Data for crystals of space group P-43m: lattice thermal conductivity at 300 K, band gap and mean nearest-neighbour distance

For 9 crystals of space group P-43m, the lattice thermal conductivity at 300 K, band gap and mean nearest-neighbour distance were calculated with PBEsol, using GPAW. The values are given in the table below.

| crystal | lattice thermal conductivity at 300 K (W/(m K)) | band gap (eV) | mean nearest-neighbour distance (Å) |
|---|---|---|---|
| Si3C5 | 237.94 | 1.23 | 1.735 |
| GaB3As4 | 67.49 | 0.34 | 2.152 |
| AlB3As4 | 102.85 | 0.78 | 2.157 |
| Al3BP4 | 65.29 | 0.99 | 2.163 |
| Ga3BAs4 | 29.09 | 0.56 | 2.261 |
| ZnBe3Se4 | 29.00 | 2.56 | 2.265 |
| Si5Ge3 | 70.85 | 0.39 | 2.380 |
| AlGa3Sb4 | 30.43 | 0.32 | 2.650 |
| Na7LiSe4 | 2.02 | 2.10 | 2.868 |

The largest mean nearest-neighbour distance in the table is found for Na7LiSe4 (2.868 Å), the smallest for Si3C5 (1.735 Å). A larger mean nearest-neighbour distance tends to go with a lower lattice thermal conductivity at 300 K in this table. This does not hold for Si5Ge3 and Al3BP4. The mean nearest-neighbour distance of Si5Ge3 is larger (2.380 Å against 2.163 Å), but its lattice thermal conductivity at 300 K is higher (70.85 W/(m K) against 65.29 W/(m K)). It is usual for band gaps obtained with PBEsol to be smaller than those measured.